# Elastic constant C44 and volume per atom of crystals of three elements

This section reports the elastic constant C44 and volume per atom of 11 crystals of three elements. The values were computed at the PBEsol level using VASP. The column of mean atomic masses is derived from the formula, not from the calculations.

| crystal | structure | C44 (GPa) | volume per atom (Å³) | mean atomic mass (u) |
|---|---|---|---|---|
| YScN2 | P-4m2 | 56.7 | 15.945 | 40.5 |
| Sc3SnN | Pm-3m | 81.3 | 17.140 | 53.5 |
| Sc3GaN4 | P-43m | 68.7 | 13.518 | 32.6 |
| Ga3In2N5 | R3m | 59.3 | 12.982 | 50.9 |
| TiNbCo6 | P-6m2 | 111.4 | 11.255 | 61.8 |
| TlCuSe2 | P-4m2 | 26.9 | 25.206 | 106.5 |
| CsMgBi | P4/nmm | 7.1 | 37.386 | 122.1 |
| TiVGe | P4/nmm | 91.0 | 14.642 | 57.1 |
| Al3Rh2Ru | P4/mmm | 121.2 | 13.134 | 64.6 |
| ZnGeN2 | R3m | 70.5 | 11.523 | 41.5 |
| TlAgS2 | I-42d | 21.5 | 24.902 | 94.1 |

The table shows a tendency for the elastic constant C44 to decrease as the volume per atom increases. The tendency does not hold for Sc3SnN and Ga3In2N5. Of the two, Sc3SnN has the larger volume per atom, at 17.140 Å³ compared with 12.982 Å³. Its elastic constant C44, however, is higher: 81.3 GPa compared with 59.3 GPa. The elastic constant C44 ranges from 7.1 GPa for CsMgBi to 121.2 GPa for Al3Rh2Ru. The volume per atom hardly separates Ga3In2N5 (12.982 Å³) from Al3Rh2Ru (13.134 Å³). The elastic constant C44 does, with 59.3 GPa against 121.2 GPa.